**Computed volume per atom and maximum atomic spin moment of crystals that contain cobalt**

For 9 crystals that contain cobalt, the table reports the volume per atom and maximum atomic spin moment. These are calculated values: VASP 6.6.1 was used with optB88-vdW throughout.

| crystal | structure | volume per atom (Å³) | max. spin moment of an atom (μB) |
|---|---|---|---|
| Co3Pb2S2 | R-3m | 16.937 | 0.348 |
| CoMo | CsCl type | 13.432 | 1.434 |
| MnFeCoSn | F-43m | 13.176 | 2.849 |
| CoCu2Pt | R3m | 12.921 | 1.719 |
| MnFeCoGe | F-43m | 11.537 | 2.677 |
| Mn3AlCo4 | Im-3m | 11.439 | 2.701 |
| Fe2CoNi | P4/mmm | 11.222 | 2.564 |
| Sr2MnCoO6 | Fm-3m | 11.130 | 2.624 |
| CoNiO3 | R-3 | 8.883 | 0.799 |

Knowing the maximum atomic spin moment of a crystal in this set does not tell you much about its volume per atom. The largest volume per atom in the table belongs to Co3Pb2S2, at 16.937 Å³. The smallest belongs to CoNiO3, at 8.883 Å³.